# Notes on point defects in crystals that contain platinum: density of states near the Fermi level, defect formation energy and maximum shift of a host atom

We consider 10 point defects in crystals that contain platinum. Their density of states near the Fermi level, defect formation energy and maximum shift of a host atom were computed in the unnamed code at the rVV10 level and are listed below.

\begin{tabular}{lrrrrr}
\hline
crystal & crystal structure & defect & DOS within 0.4 eV of the Fermi level (states/eV per atom) & defect formation energy (eV) & max. shift of a host atom (Å) \\
\hline
PdPtSe4 & P2/m & H interstitial, cell of 25 atoms & 0.39 & 0.7 & 0.44 \\
VPtSnS6 & Cm & V interstitial, cell of 28 atoms & 0.38 & -1.7 & 0.43 \\
Zr3PtTe4S4 & Pm & Pt-on-Zr antisite (site 1 of 3), cell of 24 atoms & 0.25 & 3.1 & 0.38 \\
HfPtTe2Se2 & P3m1 & Pt vacancy, cell of 23 atoms & 0.48 & 3.0 & 0.33 \\
Pt5Te2Se8 & P-3m1 & Pt interstitial, cell of 46 atoms & 0.37 & 1.3 & 0.30 \\
TiPt2SnSe8 & P3m1 & Sn-on-Pt antisite (site 1 of 2), cell of 36 atoms & 0.29 & 0.1 & 0.18 \\
TiNb2PtS8 & P3m1 & Pt-on-S antisite (site 5 of 8), cell of 36 atoms & 0.43 & 2.1 & 0.14 \\
ZrPtTeS3 & P3m1 & Te vacancy, cell of 23 atoms & 0.39 & 1.5 & 0.13 \\
TaPt3Se4S4 & P3m1 & Se vacancy (site 4 of 4), cell of 35 atoms & 0.36 & 1.5 & 0.10 \\
Pt5Se8S2 & Cm & S vacancy (site 1 of 2), cell of 29 atoms & 0.29 & 1.8 & 0.09 \\
\hline
\end{tabular}

Among these crystals, the density of states near the Fermi level of the Pt vacancy in HfPtTe2Se2 is highest, namely 0.48 states/eV per atom. That of the Pt-on-Zr antisite in Zr3PtTe4S4 is lowest, namely 0.25 states/eV per atom. For these crystals, the maximum shift of a host atom and the density of states near the Fermi level appear to be unrelated.

We treat neutral defects only. The energies assume that atoms are exchanged with the pure elements.